## Shear modulus, formation energy and bulk modulus in a set of crystals of space group Amm2 that contain arsenic

Listed below are 6 crystals of space group Amm2 that contain arsenic together with their shear modulus, formation energy and bulk modulus, each obtained from an r2SCAN calculation in the unnamed plane-wave code.

| crystal | shear modulus (GPa) | formation energy (eV/atom) | bulk modulus (GPa) |
|---|---|---|---|
| Al2In2Sb3As | 28.5 | -0.2862 | 53 |
| In4SbAsP2 | 28.3 | -0.3078 | 57 |
| Ga4SbAsP2 | 47.3 | -0.3764 | 72 |
| In4As3P | 30.1 | -0.3826 | 60 |
| Al4As3P | 46.6 | -0.6562 | 79 |
| Al4AsP3 | 49.9 | -0.7137 | 87 |

At -0.2862 eV/atom, the formation energy of Al2In2Sb3As exceeds that of every other entry, and at -0.7137 eV/atom, the formation energy of Al4AsP3 is below all the rest. There is a general tendency for the formation energy to be lower where the bulk modulus is higher, although the pattern is not strict. An exception is Ga4SbAsP2 compared with In4As3P: although the bulk modulus of Ga4SbAsP2 is higher (72 GPa against 60 GPa), its formation energy is higher (-0.3764 eV/atom against -0.3826 eV/atom). These results do not establish that all the crystals listed can be made, and some of them exist only on paper.